The table lists the band gap, volume per atom, density of states near the Fermi level and minimum optical phonon frequency of 6 crystals that contain gallium, calculated with PBEsol in the unnamed code.

| crystal | band gap (eV) | volume per atom (Å³) | DOS within 0.2 eV of the Fermi level (states/eV per atom) | min. optical phonon at Γ (cm⁻¹) |
|---|---|---|---|---|
| AlGa3Bi3N (Pmm2) | 0.00 | 24.8 | 0.46 | -141 |
| Ga4Ni (I4/mmm) | 0.00 | 16.5 | 0.42 | 77 |
| Hf2GaC (R-3m) | 0.00 | 15.8 | 0.27 | 118 |
| AlGaPN (R3m) | 0.00 | 15.2 | 0.16 | 120 |
| Ga2CuIr (P4/mmm) | 0.00 | 13.4 | 0.37 | 90 |
| Ga2CO (R-3m) | 0.00 | 10.2 | 0.13 | -188 |

Looking across the table, volume per atom and density of states near the Fermi level mostly move together, a larger volume per atom usually meaning a higher density of states near the Fermi level. Compare Hf2GaC and Ga2CuIr: Hf2GaC has the larger volume per atom, 15.8 Å³ against 13.4 Å³, yet its density of states near the Fermi level of 0.27 states/eV per atom is lower than the 0.37 states/eV per atom found for Ga2CuIr.

For the phonon table, negative values indicate imaginary frequencies, which tell us the structure is not stable in this arrangement.